# Minimum direct gaps for a set of crystals that contain oxygen

The minimum direct gaps listed here for 16 crystals that contain oxygen are calculated values (HSE06@PBE, GPAW 26.7.0). Geometries come from an earlier relaxation with PBE. The mean atomic mass is taken from the formula, not computed.

| crystal | minimum direct gap (eV) | mean atomic mass (u) |
|---|---|---|
| CdSn5O6 (Cm) | 2.022 | 66.83 |
| Sr2HfPbO6 (Pmm2) | 2.452 | 65.69 |
| WO3 (P4/nmm) | 2.183 | 57.96 |
| HfCd2GeO6 (R3) | 3.502 | 57.19 |
| In2Cd3GeO8 (Cm) | 1.839 | 54.82 |
| TaSbO5 (Cmcm) | 2.644 | 54.67 |
| WSnO5 (Pc) | 3.022 | 54.65 |
| BaCaLaAsO6 (F-43m) | 5.189 | 48.72 |
| K3Ta2NbO9 (P-3m1) | 3.910 | 47.74 |
| HfSiO4 (P-4m2) | 3.899 | 45.10 |
| Zr2SiSnO8 (I-4m2) | 5.185 | 38.10 |
| HfSi2GeO8 (P2/m) | 3.844 | 36.27 |
| KNbO3 (cubic perovskite) | 3.997 | 36.00 |
| NaYO2 (R-3m) | 5.875 | 35.97 |
| Na2SO (P31m) | 2.863 | 23.51 |
| LiAlO2 (P4_12_12) | 6.298 | 16.48 |

Sorting by minimum direct gap roughly reverses the order by mean atomic mass, with lower mean atomic masses mostly among crystals of larger minimum direct gap. An exception: BaCaLaAsO6 has a larger minimum direct gap than Na2SO (5.189 eV against 2.863 eV), yet its mean atomic mass is higher (48.72 u against 23.51 u). LiAlO2 has the largest minimum direct gap in the table (6.298 eV), and In2Cd3GeO8 has the smallest minimum direct gap (1.839 eV).